Comparing effective electron mass, effective hole mass and band gap across crystals of four elements

For 9 crystals of four elements, we compute the effective electron mass, effective hole mass and band gap with GLLB-SC, using GPAW, and collect the results in the table below. We first relax all structures with r2SCAN+D3(BJ) and then carry out the calculations on them. The mean atomic mass does not come from the calculations. It follows directly from the chemical formula.

| crystal | structure | electron mass (mₑ) | hole mass (mₑ) | band gap (eV) | mean atomic mass (u) |
|---|---|---|---|---|---|
| Bi3SbTe5S | Cm | 0.166 | 0.16 | 0.703 | 141.9 |
| GeSnSe3S | P3m1 | 0.369 | 0.47 | 0.435 | 76.7 |
| SiSn3Se4S4 | P-3m1 | 0.442 | 0.55 | 1.078 | 69.0 |
| WMoTe2Se2 | P-6m2 | 0.657 | 0.62 | 0.477 | 115.5 |
| BiSbS2I2 | Pmn2_1 | 0.396 | 0.71 | 2.782 | 108.1 |
| Bi4S4ICl3 | Pm | 0.514 | 0.86 | 3.003 | 99.8 |
| WMoSe2S2 | Cm | 0.588 | 0.90 | 1.287 | 83.6 |
| Bi4S4I3Cl | Pm | 0.465 | 0.99 | 3.031 | 115.0 |
| Zr4HfPtS12 | C2/m | 0.802 | 1.02 | 1.871 | 62.4 |

Zr4HfPtS12 has the largest effective electron mass in the table (0.802 mₑ), and Bi3SbTe5S has the smallest effective electron mass (0.166 mₑ). The effective electron mass and the effective hole mass mostly rise together: a larger effective electron mass usually comes with a larger effective hole mass. WMoTe2Se2 does not follow this trend. Its effective electron mass is larger than that of Bi4S4I3Cl (0.657 mₑ against 0.465 mₑ), but its effective hole mass is smaller (0.62 mₑ against 0.99 mₑ). If we split the table, the 4 crystals that contain bismuth reach a mean effective electron mass of 0.385 mₑ, and the rest reach 0.572 mₑ.